We computed the band gaps of 16 crystals that contain tellurium at the PBE0@PBE level in GPAW 26.7.0, and the table gathers the values. All structures were taken from an earlier relaxation with r2SCAN. Unlike the calculated values, the mean atomic mass comes from the formula rather than from the calculations.

```
crystal               mean atomic mass (u)  band gap (eV)
ZnTe (zinc blende)                    96.5          2.788
Cd4Te3Se (P-43m)                     113.9          1.976
Cd2TeSe (Pmn2_1)                     107.8          1.746
MgZnCd2Hg2Te6 (C2)                   123.4          1.743
Cd5Te4Se (I-4)                       115.1          1.945
Ca3MgTe8 (R-3)                        97.1          3.115
Zn3Cd3Te4Se2 (Pm)                    100.1          1.864
Cd2TeSe (P-4m2)                      107.8          1.902
ZnCdHgTe3 (Imm2)                     126.9          1.554
Li2Te (antifluorite)                  47.2          3.808
MgPbTeSe (P3m1)                      109.5          1.937
Mg3Zn2CdTe6 (P31m)                    90.1          2.818
WTeO6 (P6/mmm)                        50.9          2.573
ZnCdTe2 (Cm)                         108.2          2.286
HgTe (P3_221)                        164.1          1.713
Pb2TeS (Cm)                          143.5          1.609
```

As a rule, though not a strict one, the mean atomic mass decreases as the band gap increases. Cd4Te3Se and Zn3Cd3Te4Se2 run against this pattern. Cd4Te3Se has the larger band gap (1.976 eV vs. 1.864 eV), and still its mean atomic mass, 113.9 u, is higher than the 100.1 u found for Zn3Cd3Te4Se2. With a nearly equal band gap (1.746 eV versus 1.713 eV), Cd2TeSe (Pmn2_1) and HgTe still have a markedly different mean atomic mass, 107.8 u versus 164.1 u.